# Calculated maximum shift of a host atom and defect formation energy of point defects in crystals that contain boron

Listed are 9 point defects in crystals that contain boron with their maximum shift of a host atom and defect formation energy, all computed at the PET-OMat-S level in UPET 0.3.1.

```
crystal,crystal structure,defect,max. shift of a host atom (Å),defect formation energy (eV)
BN,I-4m2,"B-on-N antisite, −2% biaxial strain in the (001) plane, cell of 32 atoms",0.2,10.48
Mg3B2O6,Pnnm,"Mg vacancy (site 1 of 2), cell of 43 atoms",0.2,8.92
BC2N,Pmm2,"N-on-B antisite, cell of 32 atoms",0.1,5.66
Ru3OsB8,Amm2,"Ru vacancy (site 2 of 2), cell of 35 atoms",0.1,3.74
LaNi2B2C,I4/mmm,"B vacancy, cell of 29 atoms",0.2,2.78
YNi2B2C,I4/mmm,"B vacancy, cell of 29 atoms",0.1,2.49
RuReB4,P-6m2,"B vacancy (site 1 of 2), cell of 23 atoms",0.1,1.94
CrB2,P6/mmm,"B vacancy, cell of 23 atoms",0.1,0.32
Mn2Co21B6,Fm-3m,"Mn-on-Co antisite (12-fold site), cell of 29 atoms",0.0,-0.08
```

Of these crystals, the B-on-N antisite in BN has the highest defect formation energy, at 10.48 eV, and the Mn-on-Co antisite in Mn2Co21B6 the lowest defect formation energy, at −0.08 eV. As a rule, the maximum shift of a host atom is larger where the defect formation energy is higher. The tendency fails for the N-on-B antisite in BC2N compared with the B vacancy in LaNi2B2C: defect formation energy 5.66 eV against 2.78 eV, yet maximum shift of a host atom 0.1 Å against 0.2 Å, so its maximum shift of a host atom is smaller despite its higher defect formation energy.

Only neutral defects are considered, and atoms are exchanged with the pure elements in computing their energies.